## Effective hole mass, effective electron mass and band gap of crystals of three elements

The table below lists the effective hole mass, effective electron mass and band gap of 10 crystals of three elements, which I calculated with GLLB-SC in GPAW 26.7.0. Before these calculations, all structures had been relaxed with PBE+D3(BJ). The mean atomic mass in the table is not a calculated result. It follows directly from the chemical formula.

<table>
<tr><th>crystal</th><th>hole mass (mₑ)</th><th>mean atomic mass (u)</th><th>electron mass (mₑ)</th><th>band gap (eV)</th></tr>
<tr><td>PbBi4Te7 (P-3m1)</td><td>0.09</td><td>161</td><td>0.14</td><td>0.7</td></tr>
<tr><td>MoTeSe (P6_3mc)</td><td>1.08</td><td>101</td><td>0.49</td><td>0.9</td></tr>
<tr><td>MoTeSe (Pmma)</td><td>1.62</td><td>101</td><td>0.67</td><td>1.0</td></tr>
<tr><td>Mo2TeSe3 (P-3m1)</td><td>1.05</td><td>93</td><td>0.67</td><td>0.7</td></tr>
<tr><td>Hf3Se2S4 (P3m1)</td><td>0.36</td><td>91</td><td>0.58</td><td>1.2</td></tr>
<tr><td>ZrHf3S8 (P-3m1)</td><td>0.72</td><td>74</td><td>0.64</td><td>1.7</td></tr>
<tr><td>ZrPtS4 (P3m1)</td><td>0.98</td><td>69</td><td>0.64</td><td>1.0</td></tr>
<tr><td>As4P3Br3 (Cm)</td><td>0.79</td><td>63</td><td>0.29</td><td>0.9</td></tr>
<tr><td>CaMgCl4 (P2/m)</td><td>1.48</td><td>34</td><td>0.53</td><td>8.8</td></tr>
<tr><td>Ti2CO2 (I-4m2)</td><td>2.51</td><td>28</td><td>0.74</td><td>1.9</td></tr>
</table>

In general, a higher mean atomic mass goes with a smaller band gap in this set, with some exceptions. I find that Hf3Se2S4 and As4P3Br3 break the tendency. Hf3Se2S4 has the higher mean atomic mass (91 u to 63 u), while its band gap, 1.2 eV, is larger than that of As4P3Br3, 0.9 eV.